**Computed maximum gap near the Fermi level and substitution energy for a set of gallium-doped crystals**

In this example we consider 16 gallium-doped crystals. For each of them the maximum gap near the Fermi level and substitution energy were calculated at the PBEsol level using the unnamed plane-wave code, and the results are collected in the following table.

| crystal | crystal structure | defect | max. gap near the Fermi level (eV) | substitution energy (eV) |
|---|---|---|---|---|
| InCuO2 | R-3m | Ga-doped, cell of 28 atoms | 0.39 | -0.64 |
| Mg3Zn2CdO6 | P31m | Ga-doped, cell of 36 atoms | 1.23 | -0.52 |
| Al6InSb7 | R3m | Ga-doped, cell of 56 atoms | 0.86 | -0.21 |
| InS | – | Ga-doped, sheet, cell of 36 atoms | 1.78 | -0.17 |
| Mg2InAgTe4 | I-42m | Ga-doped, cell of 32 atoms | 1.11 | 0.06 |
| AlAgTe2 | I-42d | Ga-doped, cell of 32 atoms | 0.94 | 0.29 |
| SrCd2AsP | P4mm | Ga-doped, cell of 30 atoms | 0.32 | 0.40 |
| Al2In5P7 | R3m | Ga-doped, cell of 42 atoms | 0.98 | 0.40 |
| CdCu2SiS4 | Pmn2_1 | Ga-doped, cell of 32 atoms | 1.09 | 0.40 |
| Cu2ZnSnS4 | I-4 | Ga-doped, cell of 40 atoms | 0.33 | 0.82 |
| ZnGeO3 | Pnma | Ga-doped, cell of 40 atoms | 1.70 | 1.27 |
| ZnCN2 | I-42d | Ga-doped, cell of 48 atoms | 2.27 | 1.60 |
| Ca2Sn3O8 | C2/m | Ga-doped, cell of 26 atoms | 2.63 | 1.70 |
| Ca2SnO4 | Pbam | Ga-doped, cell of 56 atoms | 2.88 | 2.19 |
| BN | wurtzite | Ga-doped, cell of 72 atoms | 4.92 | 4.62 |
| Mg2SiO4 | P-3m1 | Ga-doped, cell of 42 atoms | 4.43 | 5.64 |

There is a general tendency for the substitution energy to be higher where the maximum gap near the Fermi level is larger. The trend does not hold for Ga-doped Mg3Zn2CdO6 and Ga-doped Cu2ZnSnS4. Although the maximum gap near the Fermi level of Ga-doped Mg3Zn2CdO6 is larger (1.23 eV compared with 0.33 eV), its substitution energy of -0.52 eV is lower than the 0.82 eV of Ga-doped Cu2ZnSnS4. One more exception can be observed. Here Ga-doped InS shows a larger maximum gap near the Fermi level than Ga-doped SrCd2AsP, with 1.78 eV against 0.32 eV, while the substitution energy of Ga-doped InS (-0.17 eV) is lower than that of Ga-doped SrCd2AsP (0.40 eV).

In what follows, the defects carry no charge. Their energies assume that atoms are exchanged with the pure elements.